**Table of formation energy and net spin moment per atom for crystals of space group Pmmm that contain oxygen**

For 11 crystals of space group Pmmm that contain oxygen, the formation energy and net spin moment per atom were calculated with PBE, using Quantum ESPRESSO 7.5, and are given in the following table. Mean atomic masses are included for reference. They are fixed by the formula and are not calculated quantities. Whether each of these crystals can be synthesized is not decided by such calculations, and some are known only as computed structures.

| crystal | formation energy (eV/atom) | mean atomic mass (u) | net moment per atom (μB) |
|---|---|---|---|
| CdFeO2 | -0.76 | 50 | 0.00 |
| ZnFeO2 | -1.02 | 38 | 0.00 |
| MnCdO2 | -1.08 | 50 | 0.00 |
| MgFeO2 | -1.74 | 28 | 0.00 |
| Ba2LaNi3O7 | -1.85 | 54 | 0.17 |
| LiScCr2O4 | -2.01 | 27 | 0.00 |
| V3WO8 | -2.23 | 39 | 0.35 |
| NbV2MoO8 | -2.25 | 35 | 0.33 |
| NbV2WO8 | -2.25 | 42 | 0.30 |
| TiNbMo2O8 | -2.29 | 38 | 0.04 |
| Nb2VWO8 | -2.30 | 46 | 0.19 |

A higher formation energy goes, as a rule, with a smaller net spin moment per atom. The tendency does not hold for V3WO8 and TiNbMo2O8. With a formation energy of -2.23 eV/atom, V3WO8 exceeds TiNbMo2O8 (-2.29 eV/atom), but the net spin moment per atom of V3WO8, 0.35 μB, is larger than that of TiNbMo2O8, 0.04 μB. The formation energy hardly distinguishes NbV2WO8 from TiNbMo2O8 (-2.25 eV/atom against -2.29 eV/atom). The net spin moment per atom, however, is 0.30 μB for NbV2WO8 and 0.04 μB for TiNbMo2O8.